**Computed minimum optical phonon frequency and maximum zone-centre phonon frequency without LO shift for crystals of space group P4/mmm**

The table below lists the minimum optical phonon frequency and maximum zone-centre phonon frequency without LO shift of 16 crystals of space group P4/mmm, calculated with PET-OMat-S in UPET 0.3.1.

| crystal | min. optical phonon at Γ (cm⁻¹) | max. phonon at Γ, no LO shift (cm⁻¹) |
|---|---|---|
| Ba2NbInO6 | −219.8 | 694 |
| AlRuBi2O6 | −187.5 | 667 |
| Ba2AlAsSe6 | −183.5 | 233 |
| Al2FeBi3O9 | −180.4 | 747 |
| SrLi2CdH6 | −173.5 | 1513 |
| Rb2LuTlCl6 | −86.6 | 279 |
| HfNbRu4Si4 | −28.6 | 503 |
| BaTi2Sb2S | 67.7 | 407 |
| Al3Pt | 72.8 | 290 |
| EuPd2As2 | 79.8 | 208 |
| Co5NiRu2 | 80.5 | 252 |
| Ti2PtRh | 97.9 | 287 |
| FeNi5Pt2 | 98.6 | 246 |
| RhW | 134.5 | 174 |
| AlCu3 | 148.3 | 280 |
| ZnPt | 150.5 | 189 |

ZnPt has the highest minimum optical phonon frequency, 150.5 cm⁻¹, and Ba2NbInO6 the lowest, −219.8 cm⁻¹. Where the minimum optical phonon frequency is higher, the maximum zone-centre phonon frequency without LO shift is usually lower. Ba2AlAsSe6 and Al3Pt break the rule: Al3Pt has a higher minimum optical phonon frequency (72.8 cm⁻¹ against −183.5 cm⁻¹) and still a higher maximum zone-centre phonon frequency without LO shift (290 cm⁻¹ against 233 cm⁻¹). Likewise, AlCu3 has a higher minimum optical phonon frequency than EuPd2As2 (148.3 cm⁻¹ and 79.8 cm⁻¹), while its maximum zone-centre phonon frequency without LO shift is higher (280 cm⁻¹ and 208 cm⁻¹). In this table, a negative frequency stands for an imaginary one, which means the structure is not stable in this form.